# Crystals that contain silicon and their density and mean nearest-neighbour distance

The table lists 14 crystals that contain silicon together with their density and mean nearest-neighbour distance, as calculated with LDA in VASP. The mean atomic mass in the table follows from the formula alone, so no calculation was needed for it.

| crystal | structure | mean atomic mass (u) | density (g/cm³) | mean nearest-neighbour distance (Å) |
|---|---|---|---|---|
| TaSiGe | Cm | 94 | 10.445 | 2.674 |
| Zn4Si3GeSb8 | P-4 | 87 | 5.399 | 2.586 |
| W2MoSi4Ge2 | C2 | 80 | 9.720 | 2.560 |
| SrSi6 | Cmcm | 37 | 3.275 | 2.476 |
| Si5GePb2 | Cmm2 | 78 | 5.337 | 2.454 |
| Co2SiGe | P4/mmm | 55 | 8.313 | 2.421 |
| PdPtSi2 | Cc | 89 | 10.211 | 2.416 |
| NiIrSi | half-Heusler | 93 | 11.369 | 2.365 |
| TiNi2PdSi4 | Pm | 48 | 6.068 | 2.363 |
| Ni4SiGe3 | P2_1/m | 60 | 7.992 | 2.289 |
| Si5Ge4Sn3C4 | P3m1 | 52 | 5.045 | 2.148 |
| Si7PbC8 | P3m1 | 31 | 4.697 | 1.889 |
| SiGeSn2O8 | C2/m | 39 | 6.365 | 1.849 |
| SiSnPbO6 | P2 | 50 | 4.321 | 1.763 |

- The density ranges from 3.275 g/cm³ for SrSi6 up to 11.369 g/cm³ for NiIrSi.
- As a rough rule here, the higher the density, the higher the mean atomic mass.
- The trend does not hold for Co2SiGe compared with Zn4Si3GeSb8. With 8.313 g/cm³ against 5.399 g/cm³, Co2SiGe has the higher density, but its mean atomic mass of 55 u is lower than that of Zn4Si3GeSb8, which is 87 u.
- The lower density of Zn4Si3GeSb8 comes entirely from how much space its atoms need. Its volume per atom is 26.77 Å³, against 10.92 Å³ for Co2SiGe, which outweighs the heavier atoms of Zn4Si3GeSb8.
- The mean density is 4.785 g/cm³ among the 3 crystals that contain lead and 7.655 g/cm³ among those that don't.